# Work function, band gap and mean nearest-neighbour distance of films that contain tellurium

For 17 films that contain tellurium, we calculated the work function, band gap and mean nearest-neighbour distance with PBE as implemented in GPAW 26.7.0.

| crystal | crystal structure | film | work function (eV) | band gap (eV) | mean nearest-neighbour distance (Å) |
|---|---|---|---|---|---|
| Mn3P2Te(100) | – | 8 Å, Te at the surface | 4.454 | 0.00 | 2.368 |
| RuTe2(100) | Pnnm | 5.3 Å | 4.629 | 0.00 | 2.549 |
| Pt3Te4Se2(10-10) | – | 10 Å, Se at the surface | 5.246 | 0.00 | 2.628 |
| NbTe2(010) | C2/m | 3.6 Å | 4.908 | 0.00 | 2.690 |
| CrGeTe2(100) | Pnnm | 13.6 Å | 4.457 | 0.00 | 2.808 |
| InCuTe2(010) | C2/m | 8.3 Å | 4.754 | 0.00 | 2.725 |
| PtTe(11-20) | R-3m | 7.9 Å | 4.787 | 0.00 | 2.606 |
| Pt2TeSe2S(010) | Cm | 5.7 Å | 5.071 | 0.00 | 2.425 |
| ReTeS(001) | F-43m | 5.1 Å | 4.756 | 0.00 | 2.465 |
| PtTe2(10-10) | – | 10 Å, Te at the surface | 4.847 | 0.00 | 2.671 |
| InTe(001) | rock salt | 15.7 Å | 4.510 | 0.00 | 3.103 |
| PdTeSe(010) | P2_1/c | 9.6 Å | 4.779 | 0.00 | 2.597 |
| Ta2NbTe6(010) | Cm | 5.4 Å | 5.099 | 0.00 | 2.691 |
| AgTe2Se(100) | I4/mmm | 11.7 Å | 5.203 | 0.00 | 2.840 |
| ZrTe(11-20) | NiAs type | 7.5 Å | 3.800 | 0.00 | 2.827 |
| HfWTe8(110) | P422 | 14.0 Å | 3.995 | 0.00 | 2.828 |
| Pt2Te3Se(10-10) | – | 14 Å, Se at the surface | 5.314 | 0.00 | 2.644 |

The mean nearest-neighbour distance is largest for InTe(001) and smallest for Mn3P2Te(100). No consistent trend connects the mean nearest-neighbour distance with the work function in this table. Despite a similar mean nearest-neighbour distance, 2.840 Å for AgTe2Se(100) and 2.827 Å for ZrTe(11-20), the two crystals differ clearly in work function: 5.203 eV against 3.800 eV.